The table below lists the formation energy, volume per atom, net spin moment per atom and density of 15 crystals that contain mercury, all calculated with PBEsol in VASP.

| crystal | structure | formation energy (eV/atom) | volume per atom (Å³) | net moment per atom (μB) | density (g/cm³) |
|---|---|---|---|---|---|
| Rb2HgRuF6 | Fm-3m | -1.97 | 20.91 | 0.200 | 4.66 |
| VAl4HgSe8 | F-43m | -0.64 | 22.10 | 0.213 | 5.32 |
| V2HgS4 | spinel | -0.68 | 19.08 | 0.559 | 5.35 |
| Mn3HgTe2S2 | P3m1 | -0.10 | 26.09 | 1.827 | 5.45 |
| MnHgS2 | P3m1 | -0.28 | 23.17 | 1.249 | 5.73 |
| MgCd2Cu2HgO6 | Cm | -0.93 | 13.68 | 0.153 | 6.80 |
| Ba4CoCuHg2O8 | I4/mmm | -1.69 | 17.88 | 0.114 | 6.97 |
| MgCoHg2O4 | Cm | -0.91 | 14.00 | 0.000 | 8.13 |
| MnGa2Hg2 | Fmmm | 0.03 | 19.71 | 0.211 | 10.04 |
| MnHg2Ge2 | Fmmm | 0.07 | 19.23 | 0.155 | 10.39 |
| Ce3Hg | I4/mmm | -0.10 | 24.77 | 0.295 | 10.41 |
| Hg2Re2O7 | Fd-3m | -1.13 | 12.66 | 0.092 | 10.56 |
| EuAg3Hg2 | Cmmm | -0.22 | 21.88 | 1.182 | 11.09 |
| LuMnHg2 | P4/mmm | -0.11 | 20.06 | 0.000 | 13.06 |
| MnHg3 | P4/mmm | 0.23 | 19.61 | 0.000 | 13.90 |

Across the table, the volume per atom was generally larger for crystals whose net spin moment per atom was larger. The tendency did not hold for V2HgS4 and Rb2HgRuF6. Although the net spin moment per atom of V2HgS4 was larger (0.559 μB, compared with 0.200 μB), its volume per atom came out smaller (19.08 Å³, compared with 20.91 Å³).

Whether all of these crystals can be made was not settled by these calculations. Some of them exist only on paper.